Calculated values of mean nearest-neighbour distance and density are reported here for 9 crystals that contain nitrogen. They were obtained with CP2K 2026.2 at the PBE level. We note that the mean atomic mass follows from the composition and was not computed.

```json
[
  {"crystal": "AlB5Sb3N3 (Pm)", "mean nearest-neighbour distance (Å)": 1.7964, "density (g/cm³)": 4.38, "mean atomic mass (u)": 40.7},
  {"crystal": "Ge3Sn3N8 (Pm)", "mean nearest-neighbour distance (Å)": 1.9181, "density (g/cm³)": 5.41, "mean atomic mass (u)": 49.0},
  {"crystal": "Al5BP3N3 (Cm)", "mean nearest-neighbour distance (Å)": 1.9616, "density (g/cm³)": 2.74, "mean atomic mass (u)": 23.4},
  {"crystal": "ScAl2In2N5 (R3m)", "mean nearest-neighbour distance (Å)": 2.0090, "density (g/cm³)": 4.85, "mean atomic mass (u)": 39.9},
  {"crystal": "MoN (zinc blende)", "mean nearest-neighbour distance (Å)": 2.0191, "density (g/cm³)": 7.20, "mean atomic mass (u)": 55.0},
  {"crystal": "HfV5N6 (P-6m2)", "mean nearest-neighbour distance (Å)": 2.0823, "density (g/cm³)": 7.83, "mean atomic mass (u)": 43.1},
  {"crystal": "Ta3CrMo2N6 (C2/m)", "mean nearest-neighbour distance (Å)": 2.1592, "density (g/cm³)": 11.80, "mean atomic mass (u)": 72.6},
  {"crystal": "TaAgN2 (R-3m)", "mean nearest-neighbour distance (Å)": 2.2349, "density (g/cm³)": 10.31, "mean atomic mass (u)": 79.2},
  {"crystal": "Lu2Y2N3F3 (Pm)", "mean nearest-neighbour distance (Å)": 2.2358, "density (g/cm³)": 7.00, "mean atomic mass (u)": 62.7}
]
```

- In most cases, a crystal whose mean nearest-neighbour distance is larger also has a mean atomic mass that is higher.
- Al5BP3N3 and AlB5Sb3N3 provide a counterexample. The mean nearest-neighbour distance of Al5BP3N3 is larger (1.9616 Å against 1.7964 Å), but the mean atomic mass of Al5BP3N3 is lower (23.4 u against 40.7 u).
- Across the table, the mean nearest-neighbour distance is largest for Lu2Y2N3F3 (2.2358 Å) and smallest for AlB5Sb3N3 (1.7964 Å).